Electron affinity and minimum direct gap of films with (010) faces that contain nitrogen

For this table I ran Quantum ESPRESSO 7.5 with PBEsol on 12 films with (010) faces that contain nitrogen and took their electron affinity and minimum direct gap from the output.

| crystal | crystal structure | film | electron affinity (eV) | minimum direct gap (eV) |
|---|---|---|---|---|
| B2AsN(010) | C2/m | 6.6 Å | 4.72 | 0.4 |
| Y2ScAlN4(010) | C2/m | 4.9 Å | 2.74 | 0.6 |
| GaInN2(010) | Cm | 15.1 Å | 4.78 | 0.8 |
| Y2Sc2InN5(010) | Immm | 7.0 Å | 3.06 | 0.8 |
| Sc2GaN3(010) | Immm | 6.7 Å | 3.19 | 1.0 |
| YSc2InN4(010) | C2/m | 6.6 Å | 2.90 | 1.1 |
| Ga3AlN4(010) | Cm | 4.7 Å | 4.11 | 1.5 |
| Al2GaInN4(010) | – | 12 Å, Ga at the surface | 4.27 | 1.5 |
| GaAlN2(010) | Cm | 4.7 Å | 3.87 | 1.7 |
| ScGaN2(010) | Pmc2_1 | 5.9 Å | 2.22 | 1.7 |
| AlGaB2N4(010) | Cm | 7.1 Å | 3.22 | 2.1 |
| ZnSiN2(010) | Pna2_1 | 12.5 Å | 3.53 | 2.8 |

The spread in electron affinity is set by GaInN2(010), at 4.78 eV, and ScGaN2(010), at 2.22 eV. In this table, electron affinity does not follow minimum direct gap in any consistent direction. I averaged the electron affinity separately: 2.82 eV for the 5 crystals that contain scandium, and 4.07 eV for the rest.